## Calculated substitution energy and change in volume per atom of point defects in crystals that contain silicon

The table below lists the substitution energy and change in volume per atom of 11 point defects in crystals that contain silicon, all of which were calculated with PBE in the unnamed plane-wave code.

| crystal | crystal structure | defect | substitution energy (eV) | change in volume (%) |
|---|---|---|---|---|
| SiGe2Sn3C6 | Cm | B-doped, cell of 36 atoms | 1.856 | -2.4 |
| Si4GeSn3 | P2 | Sb-doped, cell of 32 atoms | 0.335 | 0.2 |
| Si5Sn | P3m1 | Mg-doped, cell of 24 atoms | 1.277 | 2.1 |
| Si3Ge3Sn2 | Cm | Al-doped, cell of 32 atoms | 0.172 | -1.2 |
| PtSi | Pnma | Al-doped, cell of 32 atoms | -0.942 | 0.2 |
| Si2GeN4 | Imma | O-doped, cell of 28 atoms | -0.850 | 1.1 |
| Si3Ge3Sn2C2 | Cm | Ga-doped, cell of 30 atoms | -0.701 | -2.0 |
| Si7Ge6Sn | R3m | P-doped, cell of 42 atoms | 0.450 | 0.1 |
| CoPtSi2 | Pmc2_1 | Fe-doped, cell of 32 atoms | 0.294 | 0.0 |
| SiGe4Sn3 | Cm | Bi-doped, cell of 32 atoms | 0.527 | 1.0 |
| Si3Sn | P-4m2 | As-doped, cell of 32 atoms | 0.250 | 0.5 |

The change in volume per atom ranges from -2.4 % for B-doped SiGe2Sn3C6 up to 2.1 % for Mg-doped Si5Sn. The substitution energy and the change in volume per atom do not appear to be connected in any clear way for these crystals. For the rest of the table the mean change in volume per atom is 0.7 %, whereas for the 7 crystals that contain germanium it is -0.5 %.

The defects are neutral, and their energies refer to atoms exchanged with the pure elements.